# Computed mean nearest-neighbour distance and bulk modulus of crystals that contain indium

The table lists the mean nearest-neighbour distance and bulk modulus of 13 crystals that contain indium, calculated with PET-OMAD-S in UPET.

```
crystal,structure,mean nearest-neighbour distance (Å),bulk modulus (GPa)
Sc3Al2InN6,P1,2.1036,176.38
InPt2,cubic Laves,2.8056,164.55
TiInAu,half-Heusler,2.7058,120.55
LiGaInPt,F-43m,2.7358,102.52
In4BP5,Cm,2.3186,73.53
GaInP2,P3m1,2.4080,69.40
In4As2PN,Cm,2.3868,66.17
AlIn6As2P5,I4mm,2.6115,65.20
In4As3P,Pmm2,2.5937,55.67
Ga5In2Sb5P2,Cm,2.5342,50.60
In3AgSbAsSe2,Pmm2,2.6488,48.89
In2SbAs,Pmm2,2.6955,45.94
In3Sb2As,I-4m2,2.7414,45.53
```

Sorting by bulk modulus gives no clear order in the mean nearest-neighbour distance. Sc3Al2InN6 has the highest bulk modulus in the table, 176.38 GPa, and In3Sb2As the lowest, 45.53 GPa.